Computed densities of states near the Fermi level of crystals of space group P4/mmm

For 14 crystals of space group P4/mmm we calculated the densities of states near the Fermi level with PBEsol in GPAW 26.7.0, and the table collects the results. One thing to keep in mind is that the structures were relaxed with r2SCAN before these calculations were done. We didn't compute the mean atomic mass. It is set by the formula of each crystal.

```
crystal	DOS within 0.2 eV of the Fermi level (states/eV per atom)	mean atomic mass (u)
Cs2TlAuI6	0.32	143
TaAlW4Mo2	0.76	142
Zr2TaAlW4	1.03	141
Cs2AgBiI6	0.15	134
CuAu	0.27	130
Ti2TaAlW4	1.18	130
CsHgIBr2	0.15	124
Zn3SnTe4	0.31	103
TaNbCN	0.41	75
Nb2CN	0.45	53
BaYCu2O5	0.45	48
WMoO6	0.27	47
AlCu	0.29	45
ScP2S4Cl	0.28	34
```

Knowing the density of states near the Fermi level of a crystal here doesn't let you guess its mean atomic mass. There is no clear pattern between them. If we split the table, the 4 crystals that contain tantalum average 0.84 states/eV per atom in density of states near the Fermi level, and the others average 0.29 states/eV per atom.